## Crystals that contain gallium, band gaps

We calculated band gaps for 9 crystals that contain gallium with WC, running SIESTA. The values follow. Relaxation of the structures was done earlier, with r2SCAN. Mean atomic masses come from the formulas, not from the calculations.

```
crystal             band gap (eV)  mean atomic mass (u)
ScGaO3 (R-3c)                3.22                  32.5
V2GaBiO8 (P-1)               1.93                  42.4
GaN (zinc blende)            1.75                  41.9
YAlGaN3 (Imm2)               1.44                  37.9
GaCuO2 (P6_3/mmc)            0.95                  41.3
Al2GaSb3 (P3m1)              0.51                  81.5
GaInS3 (P6_3/mmc)            0.00                  56.1
GaInSe3 (P6_3/mmc)           0.00                  84.3
GaInTe3 (P6_3/mmc)           0.00                 113.5
```

Mean band gap: 0.00 eV for the 3 crystals that contain indium, 1.63 eV for the others. A larger band gap tends to go with a lower mean atomic mass, with some exceptions. An exception is V2GaBiO8. Its band gap, 1.93 eV, is larger than that of YAlGaN3, 1.44 eV, but its mean atomic mass, 42.4 u, is higher than the 37.9 u of YAlGaN3.